What follows is a table of mean nearest-neighbour distance, density of states near the Fermi level, surface energy and net spin moment per atom for 8 films with (111) faces, all of it calculated with PBEsol in VASP 6.6.1.

| crystal | crystal structure | film | mean nearest-neighbour distance (Å) | DOS within 0.2 eV of the Fermi level (states/eV per atom) | surface energy (J/m²) | net moment per atom (μB) |
|---|---|---|---|---|---|---|
| Fe3Pd(111) | Cu3Au type | 6.4 Å | 2.55 | 1.299 | 2.2 | 2.180 |
| TiAg3(111) | Cu3Au type | 4.7 Å | 2.69 | 1.223 | 1.1 | 0.347 |
| Co3Mo(111) | Cu3Au type | 6.1 Å | 2.46 | 1.317 | 2.9 | 0.346 |
| FePd3(111) | Cu3Au type | 4.4 Å | 2.55 | 1.028 | 1.7 | 1.038 |
| Ni(111) | fcc | 8.0 Å | 2.43 | 1.763 | 2.3 | 0.645 |
| FeCo3(111) | Cu3Au type | 8.0 Å | 2.42 | 1.020 | 2.5 | 1.852 |
| FeNi3(111) | Cu3Au type | 8.1 Å | 2.41 | 0.846 | 2.4 | 1.189 |
| GaNi3(111) | Cu3Au type | 6.1 Å | 2.45 | 1.085 | 1.9 | 0.194 |

If I sort the table by surface energy, Co3Mo(111) comes out on top at 2.9 J/m² and TiAg3(111) at the bottom at 1.1 J/m². I see a general tendency for the mean nearest-neighbour distance to be smaller when the surface energy is higher. It is a tendency, not a law. The tendency does not hold for Co3Mo(111) compared with Ni(111). Although the surface energy of Co3Mo(111) is higher (2.9 J/m² against 2.3 J/m²), its mean nearest-neighbour distance, 2.46 Å, is larger than the 2.43 Å of Ni(111).